Calculations with WC in GPAW 26.7.0 provide the minimum direct gaps of the 9 crystals of space group I4/mmm gathered in the table below. It should be said that the structures were not relaxed in these calculations but had been relaxed beforehand with r2SCAN. Unlike the other columns, the mean atomic mass requires no calculation of this kind, since it is fixed by the formula alone.

| crystal | mean atomic mass (u) | minimum direct gap (eV) |
|---|---|---|
| SiO2 | 20 | 6.66 |
| CaC2 | 21 | 2.31 |
| K2CdCl4 | 47 | 3.46 |
| NaAgO | 49 | 1.42 |
| BaMg2P2 | 50 | 1.24 |
| Sr2ZnN2 | 54 | 0.75 |
| NaAgS | 54 | 2.49 |
| NaAgSe | 70 | 2.00 |
| BaMg2Sb2 | 86 | 0.70 |

- Comparing the minimum direct gap with the mean atomic mass, one finds that a larger minimum direct gap goes with a lower mean atomic mass in most of the table.
- The tendency does not hold everywhere. Compared with NaAgO, NaAgS has the larger minimum direct gap (2.49 eV against 1.42 eV) but a mean atomic mass that is higher, 54 u against 49 u.
- Another departure occurs between NaAgSe and BaMg2P2. Here NaAgSe combines the larger minimum direct gap, 2.00 eV as against 1.24 eV, with a mean atomic mass of 70 u that is higher than that of BaMg2P2 (50 u).
- Moving down a group of the periodic table, with all else kept the same, the minimum direct gap does not change in one direction: NaAgO 1.42 eV, NaAgS 2.49 eV, NaAgSe 2.00 eV.
- The largest minimum direct gap in the table belongs to SiO2 and the smallest to BaMg2Sb2, the two values being 6.66 eV and 0.70 eV.